## Calculated net spin moment per atom, lattice parameter a and density, crystals of space group Im-3m

This data set holds 9 crystals of space group Im-3m with their net spin moment per atom, lattice parameter a and density, all calculated with PBEsol using VASP.

| crystal | net moment per atom (μB) | a (Å) | density (g/cm³) |
|---|---|---|---|
| MnAl4 | 0.00 | 5.5758 | 3.12 |
| Ti4Fe3Co | 0.09 | 5.8360 | 6.98 |
| ZnNi12Ge3 | 0.10 | 7.0500 | 9.36 |
| Ti3AlCo4 | 0.23 | 5.8168 | 6.86 |
| Ti4FeCo3 | 0.27 | 5.8605 | 7.00 |
| Ti3Co5 | 0.29 | 5.7405 | 7.69 |
| Cu3Ru5 | 0.36 | 5.9086 | 11.21 |
| PtRu7 | 0.42 | 6.0725 | 13.39 |
| Mn12Al3Ga | 1.12 | 7.1811 | 7.26 |

The net spin moment per atom ranged from 0.00 μB for MnAl4 to 1.12 μB for Mn12Al3Ga. Where the net spin moment per atom was larger, the density was mostly higher too. Not every pair followed it. Ti4FeCo3 had a larger net spin moment per atom than ZnNi12Ge3 (0.27 μB against 0.10 μB), but a density of 7.00 g/cm³, which was lower than the 9.36 g/cm³ of ZnNi12Ge3.